## Point defects in crystals that contain oxygen: maximum atomic spin moment and maximum gap near the Fermi level

The maximum atomic spin moment and maximum gap near the Fermi level of 11 point defects in crystals that contain oxygen were calculated with the unnamed plane-wave code at the B3LYP level and are collected in the table. The crystal structures had been relaxed beforehand with r2SCAN.

| crystal | crystal structure | defect | max. spin moment of an atom (μB) | max. gap near the Fermi level (eV) |
|---|---|---|---|---|
| LiTaO3 | R3c | Nb-doped, cell of 40 atoms | 0.9 | 3.2 |
| CaCdSi2O6 | C2/c | Cd vacancy, cell of 39 atoms | 0.3 | 4.8 |
| La2Ti2O7 | Fd-3m | Li interstitial, cell of 45 atoms | 0.6 | 3.6 |
| Ca2Nb2O7 | Fd-3m | Sn-doped, cell of 44 atoms | 0.2 | 3.0 |
| Sc2AlGaO6 | Cm | 12.5% Mg | 0.7 | 3.1 |
| MnCO3 | R-3c | O interstitial, cell of 41 atoms | 4.3 | 4.6 |
| Sr2FeO3 | Immm | Fe vacancy, cell of 29 atoms | 3.4 | 2.3 |
| GaCuO2 | R-3m | Ga vacancy, cell of 27 atoms | 0.4 | 1.5 |
| TiO2 | Pbcn | Cl-doped, cell of 24 atoms | 0.4 | 2.9 |
| KNaLi6Pb2O8 | P1 | Pb vacancy (site 1 of 2), cell of 35 atoms | 0.8 | 2.1 |
| MgZn2O3 | P6_3mc | Mg vacancy, cell of 47 atoms | 0.5 | 2.1 |

We see no obvious link between maximum gap near the Fermi level and maximum atomic spin moment in this set. Of these crystals, the Cd vacancy in CaCdSi2O6 has the largest maximum gap near the Fermi level, at 4.8 eV, whilst the Ga vacancy in GaCuO2 has the smallest maximum gap near the Fermi level, at 1.5 eV.